This table gives computed distance to the site's neighbours and change in volume per atom for 19 point defects in crystals that contain gallium. The calculations used PET-OMat-S as implemented in UPET.

| crystal | crystal structure | defect | mean distance to neighbours (Å) | change in volume (%) |
|---|---|---|---|---|
| GaAlP2 | Cm | 8.33% Sn | 2.5913 | 3.34 |
| GaBSb2 | R3m | Si-doped, cell of 28 atoms | 2.2373 | -2.95 |
| GaInTe2 | I4/mcm | Ti-doped, cell of 32 atoms | 2.6547 | 0.63 |
| Mg14ZnGa | Amm2 | Cu-doped, cell of 32 atoms | 3.0294 | -2.35 |
| GaIn2N3 | P3m1 | Zn-doped, cell of 36 atoms | 2.1448 | 0.13 |
| Al2GaP3 | Cm | 12.5% Zn | 2.3835 | 0.14 |
| GaInS3 | Cm | 25% Ti | 2.3278 | 1.43 |
| AlGa2InSb4 | Pmm2 | Si-doped, cell of 32 atoms | 2.6565 | 0.03 |
| Ga2InSb2P | P3m1 | Ge-doped, cell of 24 atoms | 2.5040 | -2.80 |
| GaInAs2 | P-4m2 | Si-doped, cell of 32 atoms | 2.4387 | -0.13 |
| Al2GaInO6 | P-3m1 | Cd-doped, cell of 40 atoms | 2.1463 | 4.04 |
| Ga3InP4 | R3m | S-doped, cell of 32 atoms | 2.5119 | 0.36 |
| GaInAsN | P3m1 | Cd-doped, cell of 36 atoms | 2.3811 | 0.03 |
| GaIn5SbP5 | P3m1 | 20% Se | 2.7731 | 4.91 |
| Ga6Sb5As | Pmm2 | In-doped, cell of 24 atoms | 2.8169 | 1.73 |
| Al4GaN5 | R3m | In-doped, cell of 40 atoms | 2.0970 | 1.77 |
| AlGa5Sb5As | Cm | 10% Sn | 2.8080 | 2.46 |
| MnGaCo2 | Heusler | Fe-doped, cell of 32 atoms | 2.4553 | 0.39 |
| GaInSbAs | Pmm2 | 12.5% Zn, −2.4% biaxial strain in the (100) plane | 2.5624 | -0.29 |

GaIn5SbP5 with 20% Se has the largest change in volume per atom in the table, at 4.91 %. Si-doped GaBSb2 has the smallest, at -2.95 %. No systematic dependence of the change in volume per atom on the distance to the site's neighbours appears in these data.

Consider Zn-doped GaIn2N3 and Cd-doped Al2GaInO6. Their distances to the site's neighbours are close (2.1448 Å and 2.1463 Å). Their changes in volume per atom are clearly different (0.13 % and 4.04 %). The 6 crystals that contain aluminium have a mean change in volume per atom of 1.96 %. The remaining crystals average 0.08 %.